### Calculated minimum direct gaps of crystals that contain phosphorus

For 8 crystals that contain phosphorus, the minimum direct gaps were calculated with r2SCAN, using VASP. The results are gathered in the table below. These calculations start from structures that had been relaxed with PBEsol, not with the method used for the values themselves. Unlike the other columns, the mean atomic mass does not come from the calculations but from the formula of each crystal.

| crystal | structure | mean atomic mass (u) | minimum direct gap (eV) |
|---|---|---|---|
| BPS4 | I-4 | 28.34 | 2.70 |
| AlInAsP | Pm | 61.92 | 1.59 |
| FeP4 | C2/c | 35.95 | 1.31 |
| Ga3In2P5 | R3m | 59.37 | 1.23 |
| B2PN | P3m1 | 16.65 | 1.08 |
| AlGa2P2N | Imm2 | 40.40 | 0.74 |
| AlGaPN | Pm | 35.42 | 0.63 |
| In2AsP | P-4m2 | 83.88 | 0.58 |

Of all the crystals listed, BPS4 has the largest minimum direct gap, at 2.70 eV. The smallest minimum direct gap belongs to In2AsP, at 0.58 eV. No clear connection between the mean atomic mass and the minimum direct gap can be seen among the crystals listed. If we take the 3 crystals that contain nitrogen, their mean minimum direct gap is 0.82 eV. For the remaining crystals it is 1.48 eV.